**Mean nearest-neighbour distance and formation energy of crystals of three elements**

The table lists the mean nearest-neighbour distance and formation energy of 16 crystals of three elements, calculated with PBEsol in VASP 6.6.1.

```
crystal    structure  mean nearest-neighbour distance (Å)  formation energy (eV/atom)
WAsO5           Pnma                               1.7543                      −1.626
CrPbO4          Pnma                               1.7785                      −1.709
MgZnO2         F-43m                               1.9701                      −2.088
Zn3CdO4        I-42m                               2.0016                      −1.353
PbAsO3         Fm-3m                               2.0807                      −1.145
Sr2ZrO4       I4/mmm                               2.1600                      −3.214
ZnNiS4        P2_1/c                               2.1698                      −0.377
YSc2N3        I4/mmm                               2.2146                      −1.958
Ga5SbP4          I-4                               2.3812                      −0.323
Al5Cu4Rh3       Cmm2                               2.4183                      −0.230
Ti7PdSi8          Pm                               2.4614                      −0.745
Zn5TeSe4       I-4m2                               2.4673                      −0.600
Cd2HgSe3        P3m1                               2.6428                      −0.437
Ge2PbS3         Immm                               2.6788                      −0.324
NaCuTe        P4/nmm                               2.8270                      −0.459
Ag3Au3Pb2        R3m                               2.9189                       0.065
```

The formation energy ranges from −3.214 eV/atom for Sr2ZrO4 to 0.065 eV/atom for Ag3Au3Pb2. In most of the table, where the mean nearest-neighbour distance is larger, the formation energy is higher as well.

Compare NaCuTe (mean nearest-neighbour distance 2.8270 Å, formation energy −0.459 eV/atom) with Al5Cu4Rh3 (mean nearest-neighbour distance 2.4183 Å, formation energy −0.230 eV/atom). The mean nearest-neighbour distance is larger for NaCuTe, but the formation energy is lower, contrary to the tendency. Of the crystals in the table, 6 contain oxygen. Their mean formation energy is −1.856 eV/atom, against −0.539 eV/atom for the remaining crystals. The mean nearest-neighbour distance hardly differs between Sr2ZrO4 and ZnNiS4, 2.1600 Å against 2.1698 Å, whereas the formation energy differs clearly, −3.214 eV/atom against −0.377 eV/atom.